**Computed values of density of states near the Fermi level and substitution energy for iron-doped crystals**

The table below lists the density of states near the Fermi level and substitution energy of 8 iron-doped crystals, as calculated with r2SCAN in the unnamed plane-wave code.

```
crystal     crystal structure                                                               defect  DOS within 0.4 eV of the Fermi level (states/eV per atom)  substitution energy (eV)
Co3NiSi8               I4/mmm                                           Fe-doped, cell of 48 atoms                                                      0.294                     1.159
CoSi2                fluorite                                           Fe-doped, cell of 48 atoms                                                      0.365                     1.093
Co3Ni2Si10               C2/m                                           Fe-doped, cell of 30 atoms                                                      0.271                     1.002
TiCoNiSi6                P3m1                                           Fe-doped, cell of 36 atoms                                                      0.274                     0.785
ScAl                     R-3m  Fe-doped, +4.5% biaxial strain in the (111) plane, cell of 32 atoms                                                      0.525                     0.704
Au5Sn                     R32                                           Fe-doped, cell of 24 atoms                                                      0.326                     0.654
NbCr2             cubic Laves                                           Fe-doped, cell of 24 atoms                                                      1.107                     0.302
V3Si                    Pm-3n                                           Fe-doped, cell of 32 atoms                                                      1.075                     0.121
```

On the whole, a higher density of states near the Fermi level is accompanied by a lower substitution energy, though some exceptions occur. Exceptions do occur. For Fe-doped Co3NiSi8, a density of states near the Fermi level of 0.294 states/eV per atom is found together with a substitution energy of 1.159 eV, and for Fe-doped Co3Ni2Si10, a density of states near the Fermi level of 0.271 states/eV per atom together with a substitution energy of 1.002 eV. Thus Fe-doped Co3NiSi8 has the higher density of states near the Fermi level, but its substitution energy is higher. Likewise, the tendency is not followed by Fe-doped CoSi2 and Fe-doped TiCoNiSi6. For Fe-doped CoSi2, a density of states near the Fermi level of 0.365 states/eV per atom is found, against 0.274 states/eV per atom for Fe-doped TiCoNiSi6, while the substitution energy of Fe-doped CoSi2 (1.093 eV) is higher than that of Fe-doped TiCoNiSi6 (0.785 eV). All defects are taken as neutral. Their energies refer to atoms exchanged with the pure elements.